Crystals that contain antimony and their density and volume per atom

I ran 9 crystals that contain antimony through the unnamed code at the r2SCAN level. The table gives their density and volume per atom. I didn't calculate the mean atomic mass. It's taken from the formula of each crystal.

```
crystal	density (g/cm³)	mean atomic mass (u)	volume per atom (Å³)
K4NbSbO6 (P3)	3.73	39	17.3
InSb (Pa-3)	6.13	118	32.1
Li9BiSb2 (Immm)	3.97	43	17.9
Sb4Te4SeS (Pm)	5.64	111	32.6
LaAgSb2 (P4/nmm)	7.58	123	26.9
NaCo4Sb12 (Im-3)	7.54	101	22.3
Ni3Cu3Sb2 (P-4m2)	9.48	76	13.4
In6Sb3AsP2 (P31m)	5.35	99	30.8
Zn3Sb2 (P4_2/nmc)	5.91	88	24.7
```

Ni3Cu3Sb2 has the smallest volume per atom here, 13.4 Å³. At the other end is Sb4Te4SeS, with 32.6 Å³. There is a rough trend. A higher mean atomic mass mostly comes with a larger volume per atom. Compare LaAgSb2 with Sb4Te4SeS. LaAgSb2 has a higher mean atomic mass (123 u against 111 u). Its volume per atom, though, is smaller: 26.9 Å³ against 32.6 Å³.